## Volume per atom and density computed for a set of crystals of two elements

This table collects calculated volume per atom and density for 15 crystals of two elements, obtained with revPBE+D3(BJ) in GPAW. The mean atomic mass is given by the composition and needs no calculation.

```
crystal             volume per atom (Å³)  mean atomic mass (u)  density (g/cm³)
CdTe (zinc blende)                  33.9                   120             5.88
MoTe2 (P6_3/mmc)                    23.0                   117             8.45
SbAs (R3m)                          24.1                    98             6.78
Cu3Au (Cu3Au type)                  12.7                    97            12.66
MoSe2 (P6_3/mmc)                    18.9                    85             7.43
TaS2 (P6_3/mmc)                     17.6                    82             7.71
MoP (WC type)                       13.8                    63             7.63
ZrS (rock salt)                     16.9                    62             6.08
SnS2 (CdI2 type)                    21.7                    61             4.66
TiNi (CsCl type)                    12.9                    53             6.87
ZrC (rock salt)                     12.6                    52             6.81
NiSi2 (fluorite)                    12.8                    38             4.95
TiC (rock salt)                      9.8                    30             5.08
NaCl (CsCl type)                    20.2                    29             2.40
MgB2 (P6/mmm)                        9.2                    15             2.77
```

CdTe has the largest volume per atom in the set, 33.9 Å³, while MgB2 has the smallest volume per atom, 9.2 Å³. As a tendency, the mean atomic mass increases with the volume per atom. Compared with Cu3Au, NaCl goes against the tendency. Its volume per atom is larger (20.2 Å³ against 12.7 Å³), but its mean atomic mass is lower (29 u against 97 u).